A table of density of states near the Fermi level, density and lattice parameter a for crystals of space group P6_3/mmc that contain carbon

We calculated the density of states near the Fermi level, density and lattice parameter a of 6 crystals of space group P6_3/mmc that contain carbon with rev-vdW-DF2, using CP2K, and collect the results here. Unlike the other columns, the mean atomic mass is taken from the formula rather than calculated.

| crystal | DOS within 0.2 eV of the Fermi level (states/eV per atom) | density (g/cm³) | mean atomic mass (u) | a (Å) |
|---|---|---|---|---|
| VC | 0.7 | 5.0 | 31.48 | 3.4504 |
| V2AlC | 0.6 | 4.9 | 35.22 | 2.9039 |
| Cr2AlC | 0.8 | 5.4 | 35.75 | 2.8361 |
| Ti2GeC | 0.4 | 5.6 | 45.09 | 3.0943 |
| NbC | 0.5 | 6.6 | 52.46 | 3.7059 |
| TaC | 0.4 | 12.3 | 96.48 | 3.6966 |

Of all the crystals listed, NbC has the largest lattice parameter a (3.7059 Å) and Cr2AlC the smallest (2.8361 Å). If you sort the crystals by density, the lattice parameter a mostly increases along with it, though a few crystals break the pattern. Compare Cr2AlC and VC. The density is higher for Cr2AlC (5.4 g/cm³ against 5.0 g/cm³), but the lattice parameter a of Cr2AlC is smaller (2.8361 Å against 3.4504 Å), contrary to the trend. Along VC 3.4504 Å, NbC 3.7059 Å, TaC 3.6966 Å, where one element moves down its group, the lattice parameter a shows no steady trend.